The following table holds the surface energy and mean nearest-neighbour distance of 11 films that contain lithium. Each value was obtained from a CHGNet 0.3.0 calculation in the chgnet package.

| crystal | crystal structure | film | surface energy (J/m²) | mean nearest-neighbour distance (Å) |
|---|---|---|---|---|
| LiAlO2(11-20) | R-3m | 4.2 Å | 1.6 | 1.871 |
| LiSiNO(100) | Pca2_1 | 7.9 Å | 1.2 | 1.705 |
| LiTaO3(11-20) | R3c | 10.3 Å | 0.9 | 1.913 |
| Li2TiCoO4(010) | C2/m | 7.4 Å | 0.8 | 1.934 |
| LiNbS2(11-20) | P6_3/mmc | 5.0 Å | 0.8 | 2.427 |
| LiCoO2(11-20) | R-3m | 7.1 Å | 0.8 | 1.918 |
| Li2PdO2(010) | Immm | 5.7 Å | 0.4 | 1.969 |
| Li2VAlO4(100) | Pmmn | 6.0 Å | 0.4 | 1.869 |
| LiScS2(11-20) | P-6m2 | 4.3 Å | 0.3 | 2.469 |
| Li3PS4(100) | I-42m | 8.3 Å | 0.2 | 2.162 |
| LiGaTe2(110) | I-42d | 6.8 Å | 0.2 | 2.600 |

Where the surface energy is higher, the mean nearest-neighbour distance is usually smaller. Li2TiCoO4(010) and Li2VAlO4(100) form an exception. The surface energy of Li2TiCoO4(010) (0.8 J/m²) is higher than that of Li2VAlO4(100) (0.4 J/m²). Even so, the mean nearest-neighbour distance of Li2TiCoO4(010) (1.934 Å) is larger than that of Li2VAlO4(100) (1.869 Å). The 7 crystals that contain oxygen have a mean surface energy of 0.9 J/m². The others average 0.4 J/m².